Density of states near the Fermi level, Fermi velocity and mean nearest-neighbour distance across a set of crystals that contain yttrium

Using VASP with SCAN, I calculated the density of states near the Fermi level, Fermi velocity and mean nearest-neighbour distance of 11 crystals that contain yttrium, as listed below. The mean atomic mass did not need a calculation and simply followed from the chemical formula.

| crystal | mean atomic mass (u) | DOS within 0.2 eV of the Fermi level (states/eV per atom) | mean Fermi velocity (×10⁵ m/s) | mean nearest-neighbour distance (Å) |
|---|---|---|---|---|
| YPt3 (Cu3Au type) | 168.5 | 0.66 | 4.384 | 2.87 |
| YTe (WC type) | 108.3 | 1.29 | 2.838 | 3.11 |
| YCu (CsCl type) | 76.2 | 0.54 | 6.397 | 2.98 |
| YSe (wurtzite) | 83.9 | 1.73 | 1.570 | 2.77 |
| YSe (zinc blende) | 83.9 | 0.54 | 5.671 | 2.76 |
| YRh (CsCl type) | 95.9 | 0.53 | 5.247 | 2.95 |
| YAg (CsCl type) | 98.4 | 0.57 | 6.277 | 3.12 |
| YRuBi (half-Heusler) | 133.0 | 1.21 | 3.478 | 2.86 |
| YSe (rock salt) | 83.9 | 0.49 | 8.563 | 2.88 |
| YSc (WC type) | 66.9 | 1.92 | 2.430 | 3.38 |
| YPd3 (Cu3Au type) | 102.0 | 0.48 | 4.635 | 2.89 |

The Fermi velocity and the density of states near the Fermi level tended to move in opposite directions: where the Fermi velocity was higher, the density of states near the Fermi level was mostly lower. One exception was YCu: its Fermi velocity was higher than that of YPd3 (6.397 ×10⁵ m/s against 4.635 ×10⁵ m/s), yet its density of states near the Fermi level was higher (0.54 states/eV per atom against 0.48 states/eV per atom). The comparison of YAg with YRh was one more case that did not follow the trend. The Fermi velocity was higher for YAg, at 6.277 ×10⁵ m/s compared with 5.247 ×10⁵ m/s for YRh, yet the density of states near the Fermi level of YAg was higher, at 0.57 states/eV per atom compared with 0.53 states/eV per atom. Of all the crystals in the table, YSe (rock salt) came out with the highest Fermi velocity, 8.563 ×10⁵ m/s, while YSe (wurtzite) came out with the lowest Fermi velocity, 1.570 ×10⁵ m/s.